### Comparison of lattice parameter a, density and formation energy across crystals of space group P6_3/m

Calculations with PET-OMat-S+D3(BJ) in UPET gave the lattice parameter a, density and formation energy of the 7 crystals of space group P6_3/m shown below.

\begin{tabular}{lrrr}
\hline
crystal & a (Å) & density (g/cm³) & formation energy (eV/atom) \\
\hline
Sr3AlN3 & 7.54 & 4.163 & -0.96 \\
Si3N4 & 7.62 & 3.188 & -1.28 \\
LaCl3 & 7.44 & 3.908 & -2.76 \\
YCl3 & 7.33 & 3.482 & -2.60 \\
Sr3InN3 & 7.77 & 4.905 & -0.60 \\
Ge3N4 & 8.08 & 5.202 & -0.20 \\
Sn3N4 & 8.88 & 5.825 & 0.16 \\
\hline
\end{tabular}

The density and the formation energy broadly increase together across the table. An exception is LaCl3. With a higher density than Si3N4 (3.908 g/cm³ and 3.188 g/cm³), it has the lower formation energy (−2.76 eV/atom and −1.28 eV/atom). The highest density in the table belongs to Sn3N4 (5.825 g/cm³), the lowest to Si3N4 (3.188 g/cm³).